**Table of density and mean nearest-neighbour distance for crystals of three elements**

Here are 8 crystals of three elements. For each one we give the density and mean nearest-neighbour distance, calculated with PBEsol in VASP.

| crystal | structure | density (g/cm³) | mean nearest-neighbour distance (Å) |
|---|---|---|---|
| K3Na2Cl5 | Immm | 2.088 | 2.9069 |
| Fe3CoAu2 | P3m1 | 12.731 | 2.5261 |
| NbNiSi | half-Heusler | 6.702 | 2.4362 |
| Nb6AsP5 | Imm2 | 6.895 | 2.5165 |
| YGa5N6 | P2/m | 7.018 | 2.0928 |
| NbCrN2 | P3m1 | 6.293 | 1.9071 |
| K2AgCl3 | P-3m1 | 3.094 | 2.9259 |
| GaIn3Bi4 | Pmm2 | 9.164 | 3.0658 |

Fe3CoAu2 has the highest density in the table, at 12.731 g/cm³. K3Na2Cl5 has the lowest density, at 2.088 g/cm³. Sort the crystals by the mean nearest-neighbour distance, and the density shows no clear pattern. Fe3CoAu2 (2.5261 Å) and Nb6AsP5 (2.5165 Å) are nearly level in the mean nearest-neighbour distance. In the density they are clearly apart, at 12.731 g/cm³ and 6.895 g/cm³.